### Surface energy and mean nearest-neighbour distance of films with (10-10) faces

The table below contains 11 films with (10-10) faces. For each of them it gives the surface energy and mean nearest-neighbour distance, which were calculated with EAM using LAMMPS.

```
crystal       crystal structure    film  surface energy (J/m²)  mean nearest-neighbour distance (Å)
MgAl(10-10)                R-3m   8.8 Å                  0.706                                2.875
TaW6(10-10)                 R-3   3.4 Å                  2.845                                2.664
Cu2Ag(10-10)              P-3m1   9.3 Å                  1.103                                2.542
Ni(10-10)                   hcp  10.8 Å                  1.865                                2.478
TaW2(10-10)           CdI2 type  11.8 Å                  2.828                                2.724
TaCu(10-10)                R-3m   6.4 Å                  1.742                                2.592
Re(10-10)              P6_3/mmc   9.6 Å                  2.384                                2.712
CoAg(10-10)                R-3m   5.5 Å                  1.307                                2.554
CuPt(10-10)                R-3m   4.7 Å                  2.587                                2.511
Al3Cu(10-10)              P-3m1   4.8 Å                  0.981                                2.568
AlNi(10-10)                R-3m   7.1 Å                  1.779                                2.439
```

In this table, the surface energy and the mean nearest-neighbour distance show no clear relation to each other. The 3 crystals that contain aluminium have a mean surface energy of 1.155 J/m², and the others one of 2.083 J/m².